# Calculated volume per atom and effective hole mass of crystals that contain sulfur

Calculated volume per atom and effective hole mass are given below for 11 crystals that contain sulfur. All values were obtained with optB88-vdW using CP2K 2026.2.

| crystal | structure | volume per atom (Å³) | hole mass (mₑ) |
|---|---|---|---|
| CdS | zinc blende | 26.45 | 0.25 |
| HfSeS | P-3m1 | 23.59 | 0.27 |
| MgS | rock salt | 18.00 | 0.51 |
| SrS | rock salt | 27.48 | 0.52 |
| CsLuCdS3 | Cmcm | 27.88 | 0.63 |
| YPS4 | I-4 | 23.24 | 0.67 |
| NaInS2 | R-3m | 21.57 | 0.81 |
| InPS4 | I-4 | 24.53 | 0.84 |
| W2Se3S | C2/m | 20.81 | 0.89 |
| TiSn2S6 | P-3m1 | 22.28 | 0.91 |
| Mo2Te3S | Imm2 | 25.47 | 1.00 |

The volume per atom is largest for CsLuCdS3, at 27.88 Å³, and smallest for MgS, at 18.00 Å³. Knowing the effective hole mass of a crystal in this set gives little indication of its volume per atom.